Change in volume per atom, distance to the site's neighbours and maximum gap near the Fermi level of point defects in crystals that contain oxygen

For 11 point defects in crystals that contain oxygen, the table gives the change in volume per atom, distance to the site's neighbours and maximum gap near the Fermi level as calculated with LDA in VASP.

| crystal | crystal structure | defect | change in volume (%) | mean distance to neighbours (Å) | max. gap near the Fermi level (eV) |
|---|---|---|---|---|---|
| Ta2O5 | Cmmm | Cl-doped, cell of 28 atoms | 2.5 | 2.44 | 2.320 |
| TiO2 | I4/mmm | 12.5% Cl | 8.9 | 2.34 | 1.188 |
| MgZnO2 | P3m1 | Sb-doped, cell of 36 atoms | 3.6 | 2.19 | 1.402 |
| ScAlO3 | R3c | Sn-doped, cell of 40 atoms | 3.9 | 2.14 | 3.515 |
| LaYTa2O8 | P2 | W-doped, cell of 24 atoms | −0.1 | 2.00 | 3.105 |
| WMoO6 | P4mm | Ta-doped, cell of 32 atoms | 0.9 | 1.96 | 0.441 |
| TaNbO5 | Pmn2_1 | 10% N | 0.7 | 1.96 | 0.604 |
| KNbO3 | Pm | W-doped, +2.25% biaxial strain in the (001) plane, cell of 30 atoms | 0.0 | 1.95 | 1.477 |
| Li2TaNbO6 | R3 | Mo-doped, cell of 40 atoms | −0.3 | 1.93 | 2.535 |
| KLaTi2O6 | P4/mmm | 8.33% N | 1.1 | 1.93 | 1.227 |
| AlInO3 | R3c | Si-doped, cell of 40 atoms | −0.4 | 1.82 | 2.361 |

Highest value of change in volume per atom: TiO2 with 12.5% Cl, 8.9 %. Lowest value: Si-doped AlInO3, −0.4 %. Crystals with a larger change in volume per atom mostly have a larger distance to the site's neighbours as well. An exception: KLaTi2O6 with 8.33% N, with a larger change in volume per atom than W-doped LaYTa2O8 (1.1 % against −0.1 %), has a distance to the site's neighbours of 1.93 Å, which is smaller than the 2.00 Å of W-doped LaYTa2O8. Mean change in volume per atom: 0.1 % for the 3 crystals that contain niobium, 2.6 % for the rest.